# Calculated volume per atom and density for elemental crystals

This page collects calculated values of volume per atom and density for 8 elemental crystals. All calculations were carried out in the unnamed code with PBE.

| crystal | volume per atom (Å³) | density (g/cm³) |
|---|---|---|
| Pt (R-3m) | 15.7 | 20.62 |
| Te (Fmmm) | 32.3 | 6.57 |
| Gd (diamond) | 42.7 | 6.12 |
| Ti (I4_1/amd) | 17.5 | 4.55 |
| As (P4_322) | 28.6 | 4.34 |
| C (P3_112) | 9.2 | 2.16 |
| Sc (diamond) | 35.6 | 2.10 |
| Li (I4/mmm) | 20.2 | 0.57 |

Among the crystals listed, Pt has the highest density, at 20.62 g/cm³, while Li has the lowest, at 0.57 g/cm³. No clear relation between the density and the volume per atom is apparent in this table. Dividing the mean atomic mass (in u) by the volume per atom (in Å³) gives the density, which becomes a value in g/cm³ after multiplication by 1.6605.